Change in volume per atom, distance to the site's neighbours and maximum gap near the Fermi level in point defects in crystals that contain zinc

This table gives calculated values of the change in volume per atom, distance to the site's neighbours and maximum gap near the Fermi level for 9 point defects in crystals that contain zinc. The calculations were carried out with PBE in GPAW.

```
crystal      crystal structure                      defect  change in volume (%)  mean distance to neighbours (Å)  max. gap near the Fermi level (eV)
Na2ZnSe2                  Ibam                     12.5% N                 −4.35                           1.9895                               1.074
Zn4Te2SeS                 Amm2                      25% Cu                 −3.42                           2.4847                               0.398
ZnCdTe2                   P3m1                    12.5% As                 −3.15                           2.5753                               0.604
Zn2SeS                    P3m1                    11.1% Cl                  1.53                           2.6296                               1.110
MgZn5S6                   P3m1   P-doped, cell of 36 atoms                  0.47                           2.4459                               1.682
Zn4Cd4Te7Se                 Pm                    12.5% Al                  1.31                           2.7135                               0.628
Zn2TeSe                   P3m1                    5.56% Al                  1.17                           2.5849                               0.568
Zn5Te3Se2                  R3m  Al-doped, cell of 30 atoms                  1.47                           2.6786                               0.749
ZnCd2SeS2                 Imm2                      10% In                  1.33                           2.5693                               0.748
```

The distance to the site's neighbours ranges from 1.9895 Å for Na2ZnSe2 with 12.5% N to 2.7135 Å for Zn4Cd4Te7Se with 12.5% Al. As a rule, though not without exceptions, the crystals whose change in volume per atom is larger are also those whose distance to the site's neighbours is larger.

The comparison of Zn2SeS with 11.1% Cl with Zn4Cd4Te7Se with 12.5% Al runs against this pattern. Although Zn2SeS with 11.1% Cl has a larger change in volume per atom (1.53 % versus 1.31 %), its distance to the site's neighbours of 2.6296 Å is smaller than that of Zn4Cd4Te7Se with 12.5% Al (2.7135 Å). Averaged over the 5 crystals that contain tellurium, the distance to the site's neighbours is 2.6074 Å. For the remaining crystals the mean is 2.4086 Å.